We calculated band gap, density and mean nearest-neighbour distance for 12 crystals of space group C2/c that contain oxygen. The method was PBE and the program was the unnamed code. The results are collected in the table below.

```
crystal    band gap (eV)  density (g/cm³)  mean nearest-neighbour distance (Å)
LuTaO4               4.1             9.54                                1.966
Ru2O3                0.0             7.82                                2.028
YTaO4                4.1             7.37                                1.971
TaAgO3               2.1             6.48                                1.936
CsBiO2               2.4             5.91                                2.329
ScNbO4               3.3             4.96                                1.936
AuAsO3               1.3             4.93                                1.768
FeGeO3               0.0             4.80                                1.823
AgNbO3               2.3             4.79                                1.929
AgAuAs2O6            1.7             4.74                                1.780
VAgO3                1.9             4.28                                1.805
CaAl4O7              4.0             2.82                                1.812
```

For the density, the two ends of the range are LuTaO4 and CaAl4O7. LuTaO4 sits at the top with 9.54 g/cm³, and CaAl4O7 sits at the bottom with 2.82 g/cm³. On the whole, a higher density goes with a larger mean nearest-neighbour distance in this table. A few crystals may not follow this. LuTaO4 and CsBiO2 go against this tendency. LuTaO4 has the higher density of the two (9.54 g/cm³ and 5.91 g/cm³), but its mean nearest-neighbour distance of 1.966 Å is smaller than that of CsBiO2, which is 2.329 Å. Averaged over the 3 crystals that contain tantalum, the density is 7.80 g/cm³. Averaged over all other crystals, it is 5.01 g/cm³.